### Table of substitution energy, maximum gap near the Fermi level and distance to the site's neighbours for chlorine-doped crystals that contain sulfur

Below are 11 chlorine-doped crystals that contain sulfur with their substitution energy, maximum gap near the Fermi level and distance to the site's neighbours. Each value was calculated in GPAW with PBE+D3(BJ).

```
crystal     crystal structure                                                                defect  substitution energy (eV)  max. gap near the Fermi level (eV)  mean distance to neighbours (Å)
MoSeS                    C2/m                                            Cl-doped, cell of 24 atoms                      1.23                                0.54                            2.489
ZrSnSe3S                 P3m1                                            Cl-doped, cell of 24 atoms                     −0.22                                0.28                            2.698
HfS2                CdI2 type    Cl-doped, −3% biaxial strain in the (0001) plane, cell of 27 atoms                     −0.28                                0.69                            2.632
W2SeS3                   P3m1                                            Cl-doped, cell of 24 atoms                      0.92                                0.55                            2.498
Mo2SeS3                 P-3m1                                            Cl-doped, cell of 36 atoms                      1.12                                0.41                            2.483
Ga2In2SeS3               P3m1                                            Cl-doped, cell of 32 atoms                      0.57                                0.63                            2.682
MoS2                 P6_3/mmc  Cl-doped, +3.6% biaxial strain in the (0001) plane, cell of 24 atoms                      1.09                                0.27                            2.526
W4SeS7                     Cm                                            Cl-doped, cell of 24 atoms                      1.65                                0.63                            2.520
WSeS                   P6_3mc                                            Cl-doped, cell of 24 atoms                      0.98                                0.41                            2.508
W3MoSe4S4               P-6m2                                            Cl-doped, cell of 36 atoms                      0.69                                0.47                            2.478
Mo2Se3S                Pmn2_1                                            Cl-doped, cell of 24 atoms                      0.68                                0.56                            2.498
```

The maximum gap near the Fermi level does not follow the substitution energy in any clear way in these data. Cl-doped HfS2 has the largest maximum gap near the Fermi level in the table, 0.69 eV. Cl-doped MoS2 has the smallest maximum gap near the Fermi level, 0.27 eV. Only neutral defects are included. The energies assume exchange of atoms with the pure elements.